The table below lists the formation energy and volume per atom of 12 crystals of space group Pm. All values were calculated with PBEsol in the unnamed plane-wave code. Keep in mind that these calculations say nothing about whether each crystal can be made. Some of them are known only from calculations.

| crystal | formation energy (eV/atom) | volume per atom (Å³) |
|---|---|---|
| Ta3NbSe10 | -0.38 | 31.0 |
| CoNiCuAgSn4 | -0.10 | 18.3 |
| Zn3InAg3Sn | 0.03 | 18.3 |
| GeSn5N8 | 0.19 | 15.6 |
| Ta3PtSi4 | -0.39 | 15.1 |
| Al4SnPbO8 | -2.50 | 14.1 |
| ScNi6C2S2 | -0.25 | 12.7 |
| CoNi6PtSi8 | -0.62 | 12.2 |
| Ni8Si7Ge | -0.56 | 12.0 |
| TiNi6Ir2Si3 | -0.58 | 11.7 |
| Zr2HfSiO8 | -3.19 | 11.4 |
| GdY3Ga4O12 | -2.80 | 11.0 |

- Ta3NbSe10 has the largest volume per atom in the table (31.0 Å³), and GdY3Ga4O12 the smallest (11.0 Å³).
- The formation energy and the volume per atom tend to go together in this table: a higher formation energy usually comes with a larger volume per atom.
- GeSn5N8 and Ta3NbSe10 go against this trend. GeSn5N8 has the higher formation energy of the two (0.19 eV/atom against -0.38 eV/atom), yet its volume per atom (15.6 Å³) is smaller than that of Ta3NbSe10 (31.0 Å³).
- Of the crystals in the table, 5 contain silicon. Their mean volume per atom is 12.5 Å³, while the others average 17.3 Å³.